For 20 films that contain selenium, the work function, surface energy and band gap were computed with PBEsol using SIESTA, and the results are collected in the following table.

```
crystal,crystal structure,film,work function (eV),surface energy (J/m²),band gap (eV)
PdSeS(010),P2_1/c,11.5 Å,4.706,0.708,0.000
Sn2SeS(11-20),R-3m,6.2 Å,4.078,0.622,0.000
CrCuSe2(11-20),R3m,3.7 Å,4.954,0.540,0.000
TlCu2Se2(101),I4/mmm,11.0 Å,5.210,0.528,0.000
PtGeSe(100),Pca2_1,12.0 Å,4.802,1.306,0.000
AuSe(010),C2/m,7.5 Å,4.809,0.947,0.000
Cu2GeSe3(010),Imm2,11.7 Å,4.890,0.400,0.000
PdSe2(001),Pa-3,12.7 Å,4.897,0.436,0.000
RuTeSe(010),Pmn2_1,12.3 Å,4.550,1.262,0.000
Ni2SeS(11-20),P-6m2,5.3 Å,5.007,0.759,0.000
Rb2Pd3Se4(010),Fddd,11.1 Å,4.079,0.809,0.000
KNi2Se2(100),I4/mmm,5.8 Å,3.433,0.669,0.000
HfPt2TeSe5(010),Cm,5.6 Å,4.937,0.957,0.000
OsSe2(010),Pnnm,14.9 Å,4.955,1.408,0.000
Mn2TeSe(11-20),R3m,8.5 Å,4.779,0.449,0.000
NiTeSe(11-20),P3m1,3.7 Å,4.410,0.681,0.000
ZrVSe4(010),Pc,6.3 Å,5.225,0.784,0.000
Mn2CrSe3(100),Immm,3.7 Å,4.486,0.633,0.000
Cd2TeSe(100),P4/nmm,6.2 Å,4.826,0.622,0.000
ZrHfSe4(11-20),R-3m,7.4 Å,4.889,0.419,0.000
```

The lowest surface energy was calculated for Cu2GeSe3(010), 0.400 J/m², whereas OsSe2(010) reaches the highest surface energy in the set, 1.408 J/m². Within this set, the surface energy cannot be inferred from the work function in any clear way. Cu2GeSe3(010) and HfPt2TeSe5(010) have nearly the same work function (4.890 eV and 4.937 eV) but clearly different surface energies (0.400 J/m² and 0.957 J/m²).